The table below lists the volume per atom and density of 9 crystals that contain phosphorus, calculated with MACE-MPA-0 in MACE. Mean atomic masses were taken from the formulas, not from the calculations.

```
crystal            volume per atom (Å³)  density (g/cm³)  mean atomic mass (u)
ZnSnAsP (Pmm2)                     24.8             4.86                 72.50
Pb2SbPO6 (Fm-3m)                   13.1             8.40                 66.31
AlGa2As2P (Pm)                     22.6             4.25                 57.87
ZrCu2P2 (P-3m1)                    15.5             5.99                 56.05
Al3InAs2P2 (Pmm2)                  23.3             3.63                 50.94
TiP (rock salt)                    15.0             4.37                 39.42
B3AsP2 (P3m1)                      12.4             3.79                 28.22
Al2B3P5 (R3m)                      14.8             2.70                 24.13
Li4MgP2 (R-3m)                     19.3             1.40                 16.29
```

Compare the density and mean atomic mass columns: a higher density tends to go with a higher mean atomic mass. One pair that goes against it is Pb2SbPO6 (density 8.40 g/cm³, mean atomic mass 66.31 u) and ZnSnAsP (density 4.86 g/cm³, mean atomic mass 72.50 u). Pb2SbPO6 has the higher density, yet its mean atomic mass is lower. Why is ZnSnAsP less dense than Pb2SbPO6 when its atoms are heavier? Density is mean atomic mass divided by volume per atom, and the volume per atom of ZnSnAsP is 24.8 Å³, compared with 13.1 Å³ for Pb2SbPO6. That explains it. The highest density in the table belongs to Pb2SbPO6 (8.40 g/cm³), the lowest to Li4MgP2 (1.40 g/cm³).